Crystals of three elements and their computed Debye temperature and bulk modulus

For 17 crystals of three elements I ran PET-OMat-S calculations in UPET. The table shows the resulting Debye temperature and bulk modulus.

| crystal | elastic Debye temperature (K) | bulk modulus (GPa) |
|---|---|---|
| Ti3VO8 (C2/m) | 746.06 | 207.3 |
| Mg2SnO4 (spinel) | 603.69 | 143.4 |
| Ta3NbB4 (Pm-3m) | 513.80 | 241.6 |
| Al2CoNi (P2_1) | 502.62 | 153.6 |
| Mg4SiGe (P4/mmm) | 487.34 | 60.0 |
| FeCo8Ni3 (P-31m) | 480.02 | 156.8 |
| WSiGe (P4/nmm) | 465.60 | 176.8 |
| ZrWO5 (Pm) | 424.76 | 101.5 |
| NaSmS2 (P4/mmm) | 325.77 | 60.4 |
| Na3LiCl4 (Pm-3m) | 318.46 | 23.2 |
| YNiIr (Imma) | 304.87 | 152.7 |
| InCo2Sb (P2_1) | 289.75 | 112.0 |
| HfTaSi2 (R-3m) | 271.62 | 142.8 |
| CrReO4 (P-43m) | 246.11 | 30.4 |
| AuRhSn2 (P-3m1) | 219.14 | 90.4 |
| CdHgS2 (R3m) | 191.76 | 51.1 |
| MgHfAs2 (I-42d) | 183.97 | 54.1 |

Crystals with a higher Debye temperature mostly have a higher bulk modulus as well, though not in every case. I'd point to Mg4SiGe and YNiIr as one exception. The Debye temperature is 487.34 K for Mg4SiGe and 304.87 K for YNiIr, while the bulk modulus is 60.0 GPa for Mg4SiGe and 152.7 GPa for YNiIr, so the bulk modulus of Mg4SiGe is lower despite its higher Debye temperature. Na3LiCl4 and AuRhSn2 break the trend as well. Na3LiCl4 has the higher Debye temperature of the two (318.46 K vs. 219.14 K), but its bulk modulus of 23.2 GPa is lower than the 90.4 GPa I get for AuRhSn2. I find almost equal Debye temperature values for Mg4SiGe and FeCo8Ni3, 487.34 K and 480.02 K, but a clear gap in the bulk modulus, 60.0 GPa against 156.8 GPa.